Band gap and lattice parameter c for a set of crystals of space group P2/m that contain iodine

This table holds 7 crystals of space group P2/m that contain iodine. Each row gives the band gap and lattice parameter c, calculated with PBE+D3(BJ) in CP2K.

\begin{tabular}{lrr}
\hline
crystal & band gap (eV) & c (Å) \\
\hline
MgInTe2I & 0.0 & 8.932 \\
SnPbI4 & 2.0 & 7.858 \\
NaMgHI2 & 2.0 & 8.193 \\
MgInSe2I & 0.5 & 8.121 \\
GaCuI4 & 0.0 & 6.951 \\
MgInS2I & 0.9 & 7.594 \\
MgAlSe2I & 0.9 & 7.971 \\
\hline
\end{tabular}

The band gap neither rises nor falls in any clear way with the lattice parameter c here. Compare NaMgHI2 with MgInSe2I. The lattice parameter c is almost equal (8.193 Å and 8.121 Å). The band gap is not (2.0 eV and 0.5 eV). At the top of the lattice parameter c scale stands MgInTe2I, with 8.932 Å. At the bottom stands GaCuI4, with 6.951 Å.